## Computed density and volume per atom for a set of crystals that contain phosphorus

For 10 crystals that contain phosphorus, the table reports the density and volume per atom. All entries come from PET-OMat-S+D3(BJ) calculations that we run in UPET.

| crystal | density (g/cm³) | volume per atom (Å³) |
|---|---|---|
| AlGa2BP4 (Pm) | 3.515 | 17.8 |
| Ca3Ag3As2P (P3) | 5.711 | 20.2 |
| ZnCdP2S6 (C2) | 3.475 | 20.6 |
| AlGa3AsP3 (Cm) | 4.027 | 20.8 |
| Ga4AsP3 (R3m) | 4.451 | 20.8 |
| Al5InP6 (C222) | 2.867 | 21.0 |
| AlIn2As2P (I-4m2) | 4.749 | 25.5 |
| Mg2PBr (R3m) | 2.505 | 26.4 |
| In3AsP2 (Cm) | 5.020 | 26.5 |
| BaCa2AsP (P4mm) | 3.040 | 35.3 |

The density ranges from 2.505 g/cm³ for Mg2PBr to 5.711 g/cm³ for Ca3Ag3As2P. No systematic connection between volume per atom and density appears in these data. The relation between these quantities is simple: density is the mean atomic mass divided by the volume per atom, and a factor of 1.6605 converts u/Å³ to g/cm³.